Here are calculated densities of states near the Fermi level for 12 crystals that contain antimony. The calculations were done with LDA in Quantum ESPRESSO. All structures come from an earlier relaxation with r2SCAN. The mean atomic mass is not a calculated result. It follows from the formula.

| crystal | mean atomic mass (u) | DOS within 0.2 eV of the Fermi level (states/eV per atom) |
|---|---|---|
| Ir7Sb (Fm-3m) | 183.4 | 0.8 |
| Ta3Sb2 (R-3m) | 157.3 | 0.6 |
| Cd6Sb3As (R-3m) | 111.5 | 0.4 |
| CaSn2Sb2 (P-3m1) | 104.2 | 0.5 |
| WMoSb2P2 (Cm) | 97.5 | 0.2 |
| GaSb (I-4m2) | 95.7 | 0.4 |
| CaZn2Sb2 (P-3m1) | 82.9 | 0.0 |
| Ga4Sb3N (P-43m) | 82.3 | 0.4 |
| BaBe2Sb2 (I4/mmm) | 79.8 | 0.1 |
| Ba2TaSbO6 (P4/mmm) | 67.3 | 0.1 |
| Ni7Sb (Fm-3m) | 66.6 | 1.4 |
| BaSbPO2 (P4/mmm) | 64.4 | 0.5 |

- I see no clear relation between mean atomic mass and density of states near the Fermi level in this table.
- The highest density of states near the Fermi level in the table belongs to Ni7Sb (1.4 states/eV per atom), the lowest to CaZn2Sb2 (0.0 states/eV per atom).
- The mean atomic mass hardly separates Ba2TaSbO6 (67.3 u) from Ni7Sb (66.6 u). The density of states near the Fermi level does: 0.1 states/eV per atom against 1.4 states/eV per atom.